### Computed transverse speed of sound and minimum direct gap of crystals of three elements

For 10 crystals of three elements, the transverse speed of sound and minimum direct gap were computed with optB88-vdW in VASP. The table shows them. The mean atomic masses are taken from the formulas and were not calculated.

\begin{tabular}{lrrrr}
\hline
crystal & structure & transverse speed of sound (km/s) & minimum direct gap (eV) & mean atomic mass (u) \\
\hline
B4PN3 & P-43m & 8.962 & 1.999 & 15 \\
GeCO4 & I-4 & 3.138 & 4.691 & 25 \\
GaBP2 & P-4m2 & 4.696 & 0.880 & 36 \\
SrTiO3 & cubic perovskite & 4.776 & 2.192 & 37 \\
LiMgBi & half-Heusler & 2.082 & 0.509 & 80 \\
TiPtSi & half-Heusler & 2.739 & 1.692 & 90 \\
ZrPtSi & half-Heusler & 2.577 & 1.835 & 105 \\
Pb3SeS2 & P-3m1 & 2.002 & 0.456 & 127 \\
HfPtSi & half-Heusler & 2.314 & 2.095 & 134 \\
Pb2TeSe & R-3m & 1.819 & 0.633 & 155 \\
\hline
\end{tabular}

As a tendency, a higher transverse speed of sound goes with a lower mean atomic mass. An exception is SrTiO3: its transverse speed of sound is higher than that of GeCO4 (4.776 km/s against 3.138 km/s), yet its mean atomic mass is higher (37 u against 25 u). A further exception is ZrPtSi compared with LiMgBi. ZrPtSi has the higher transverse speed of sound (2.577 km/s versus 2.082 km/s), while its mean atomic mass of 105 u is higher than that of LiMgBi, which is 80 u. The transverse speed of sound is highest for B4PN3 (8.962 km/s) and lowest for Pb2TeSe (1.819 km/s). With one element replaced by the next down its group, the transverse speed of sound falls throughout: TiPtSi 2.739 km/s, ZrPtSi 2.577 km/s, HfPtSi 2.314 km/s.